**Gap between filled and empty levels and maximum atomic spin moment for point defects in crystals that contain oxygen**

11 point defects in crystals that contain oxygen, gap between filled and empty levels and maximum atomic spin moment. All values calculated with mBJ in VASP. All crystal structures come from a prior relaxation with LDA.

```
crystal,crystal structure,defect,gap between filled and empty levels (eV),max. spin moment of an atom (μB)
Zn2GeSnO6,R3,25% Li,0.00,0.1
Mg7ZnO8,Cmmm,"Mg vacancy (site 3 of 3), cell of 31 atoms",0.03,0.4
Mg2ZnO3,P2/m,"Mg vacancy (site 1 of 3), cell of 23 atoms",0.07,0.3
ZrO2,P2_1/c,"La-doped, cell of 24 atoms",0.10,0.4
Mg2Zn3O5,Cm,"Ag-doped, cell of 30 atoms",0.33,0.4
Mg2NbAlO6,R3,"Ge-doped, cell of 40 atoms",0.36,0.3
SiO2,P4_2/mnm,"Nb-doped, cell of 24 atoms",1.88,0.8
Mg3Zn5O8,Amm2,20% Ni,1.91,1.8
In2Si2O7,C2/m,14.3% N,3.49,0.6
LiAlO2,R-3m,"F interstitial, cell of 29 atoms",3.63,0.5
HfSn3O8,C2/m,"N-doped, cell of 24 atoms",3.81,0.6
```

Of the crystals listed, N-doped HfSn3O8 has the largest gap between filled and empty levels and Zn2GeSnO6 with 25% Li the smallest. In most cases, the larger the gap between filled and empty levels, the larger the maximum atomic spin moment. Compare the F interstitial in LiAlO2 and Nb-doped SiO2: gap between filled and empty levels 3.63 eV against 1.88 eV, maximum atomic spin moment 0.5 μB against 0.8 μB. Here the larger gap between filled and empty levels comes with a maximum atomic spin moment that is smaller. For Nb-doped SiO2 and Mg3Zn5O8 with 20% Ni, gap between filled and empty levels is almost the same (1.88 eV, 1.91 eV), while maximum atomic spin moment is clearly not (0.8 μB, 1.8 μB). The mean gap between filled and empty levels is 0.47 eV among the 5 crystals that contain zinc and 2.21 eV among the others.